This table gathers minimum optical phonon frequency, density and Debye temperature for 6 crystals of space group I4/mmm that contain iridium. All of them came from SevenNet-l3i5 calculations run in SevenNet 0.13.0.

| crystal | min. optical phonon at Γ (cm⁻¹) | density (g/cm³) | elastic Debye temperature (K) |
|---|---|---|---|
| CoIrRu2 | 110 | 14.0 | 360 |
| Ta3NbIr4 | 56 | 18.0 | 245 |
| Ni4Ir5 | 88 | 16.9 | 351 |
| Ni2IrSi6 | 83 | 6.2 | 278 |
| AlIr7 | 82 | 19.8 | 324 |
| PtRhIr2 | 96 | 19.2 | 308 |

Crystals with a higher Debye temperature mostly had a higher minimum optical phonon frequency as well. The tendency did not hold for Ni4Ir5 and PtRhIr2. Although Ni4Ir5 had the higher Debye temperature, 351 K against 308 K, its minimum optical phonon frequency was lower (88 cm⁻¹ against 96 cm⁻¹). Among these crystals, CoIrRu2 had the highest Debye temperature, at 360 K, and Ta3NbIr4 the lowest, at 245 K.